We calculated defect formation energy, maximum shift of a host atom and outward shift of the neighbours for 6 point defects in crystals that contain palladium with PET-OMAD-S in UPET, and the results are collected in the table below.

```
crystal      crystal structure                                                                         defect  defect formation energy (eV)  max. shift of a host atom (Å)  mean outward shift of neighbours (Å)
Ga5Pd                   I4/mcm                                     Ga vacancy (9-fold site), cell of 23 atoms                          0.27                            0.6                                 -0.10
Pd2Pt2Si3Ge                 Pm                     Pt vacancy (next to 2 Ge, 4 Pd and 4 Si), cell of 31 atoms                          2.22                            0.2                                 -0.08
LuInPd                   P-62m                                            Pd-on-Lu antisite, cell of 27 atoms                          1.50                            0.5                                 -0.07
ZnAl4Pd                   R-3m                                                   Pd vacancy, cell of 23 atoms                          3.03                            0.2                                 -0.07
ZnPd                      R-3m                                                   Zn vacancy, cell of 31 atoms                          0.64                            0.1                                 -0.04
PdPt                    P4/mmm  Pt-on-Pd antisite, −0.75% biaxial strain in the (001) plane, cell of 32 atoms                         -0.08                            0.0                                  0.00
```

Of all the crystals listed, the Ga vacancy in Ga5Pd has the largest maximum shift of a host atom (0.6 Å) and the Pt-on-Pd antisite in PdPt the smallest (0.0 Å). Sorting by maximum shift of a host atom mostly sorts by outward shift of the neighbours in reverse: crystals with a larger maximum shift of a host atom generally show a smaller outward shift of the neighbours. The Pd-on-Lu antisite in LuInPd and the Pt vacancy in Pd2Pt2Si3Ge are a case where it does not hold. The Pd-on-Lu antisite in LuInPd has 0.5 Å for maximum shift of a host atom and the Pt vacancy in Pd2Pt2Si3Ge has 0.2 Å, yet the outward shift of the neighbours of the Pd-on-Lu antisite in LuInPd is larger, at -0.07 Å against -0.08 Å. We treat the defects as neutral and take the pure elements as the source and sink for exchanged atoms.